**Table of ionisation energy, minimum direct gap and mean nearest-neighbour distance for films with (010) faces that contain arsenic**

The table lists the ionisation energy, minimum direct gap and mean nearest-neighbour distance of 10 films with (010) faces that contain arsenic, calculated with PBEsol in VASP 6.6.1.

```
crystal           crystal structure    film  ionisation energy (eV)  minimum direct gap (eV)  mean nearest-neighbour distance (Å)
Al3Ga2As3P2(010)                 Cm   4.0 Å                    5.63                     1.98                                 2.33
Al2In3As4N(010)                 R3m   4.0 Å                    5.40                     1.63                                 2.34
Al5SbAs3P(010)                   Cm   8.1 Å                    5.35                     1.06                                 2.43
Ga2In2As3P(010)                  Cm  10.3 Å                    4.97                     0.92                                 2.45
GaIn2AsP2(010)                 Imm2   6.1 Å                    4.90                     0.81                                 2.45
GaIn2As3(010)                    Cc  19.0 Å                    4.86                     0.45                                 2.51
Al2B2SbAs3(010)                  Cm   9.3 Å                    4.86                     0.60                                 2.19
Al6Sb3As2P(010)                  Cm  18.7 Å                    4.83                     0.89                                 2.48
GaIn2SbAs2(010)                  Cm   8.6 Å                    4.77                     0.89                                 2.54
AlIn2Sb2As(010)                Imm2  13.3 Å                    4.59                     0.47                                 2.63
```

With 1.98 eV, Al3Ga2As3P2(010) has the largest minimum direct gap of all, while the minimum direct gap of GaIn2As3(010), 0.45 eV, is the smallest in the table. The ionisation energy and the minimum direct gap mostly rise together: crystals with a higher ionisation energy usually show a larger minimum direct gap. GaIn2As3(010) and GaIn2SbAs2(010) depart from this pattern. The ionisation energy is higher for GaIn2As3(010) (4.86 eV) than for GaIn2SbAs2(010) (4.77 eV), yet the minimum direct gap of GaIn2As3(010), at 0.45 eV, is smaller than the 0.89 eV found for GaIn2SbAs2(010).